**Crystals that contain niobium: shear modulus, Debye temperature, elastic constant C13 and elastic constant C12**

The table below lists the shear modulus, Debye temperature, elastic constant C13 and elastic constant C12 of 16 crystals that contain niobium, calculated with PET-OMat-S in UPET.

```
crystal      structure  shear modulus (GPa)  elastic Debye temperature (K)  C13 (GPa)  C12 (GPa)
TaNbC2          P4/mmm                167.2                          576.6      141.2        248
HfTi3NbN5         I4mm                139.3                          644.9      156.4        209
Hf2Nb2RuN5         R3m                111.4                          481.7      194.5        186
Ti2NbMoC4          R3m                169.5                          766.8      183.4        158
NbP             I4_1md                107.1                          536.3      116.3        151
Nb2W2C3         I4/mmm                158.8                          535.3      128.1        150
Zr2Nb3N5         P-6m2                167.6                          684.7      139.6        146
HfNbRu4Si4      P4/mmm                 60.4                          359.1      161.2        138
TaNbN             P3m1                 86.1                          380.1      183.0        137
Nb3Co3SiGe2      P-62m                 86.2                          445.7      155.7        121
NbSiP           P4/nmm                108.6                          591.2       86.0        114
Nb3Co2NiSi3       P3m1                 60.2                          409.2      124.7        104
NbWSi2            R-3m                 63.5                          360.7      139.2        103
Li2NbBiO6           R3                 64.2                          481.4       68.6         52
TiNbO4          I4_1md                 80.4                          597.2      137.3         33
NbAl10Mo           R-3                 80.8                          587.4       78.0         31
```

Looking at the Debye temperature, HfNbRu4Si4 is at the low end of the table with 359.1 K and Ti2NbMoC4 at the high end with 766.8 K. As a rule, the Debye temperature and the shear modulus go up together here, though not in every case. TiNbO4 and Hf2Nb2RuN5 go against this: TiNbO4 has a Debye temperature of 597.2 K and Hf2Nb2RuN5 one of 481.7 K, but the shear modulus is 80.4 GPa for TiNbO4 and 111.4 GPa for Hf2Nb2RuN5, so that of TiNbO4 is lower. The same break in the trend shows up for NbSiP and Nb2W2C3. Although NbSiP has the higher Debye temperature of the two (591.2 K versus 535.3 K), its shear modulus (108.6 GPa) is lower than that of Nb2W2C3 (158.8 GPa). Take NbP and Nb2W2C3: their Debye temperature hardly differs (536.3 K versus 535.3 K), yet their shear modulus is 107.1 GPa and 158.8 GPa.

Calculations of this kind do not show whether all of these crystals can actually be made, and some of them exist only on paper.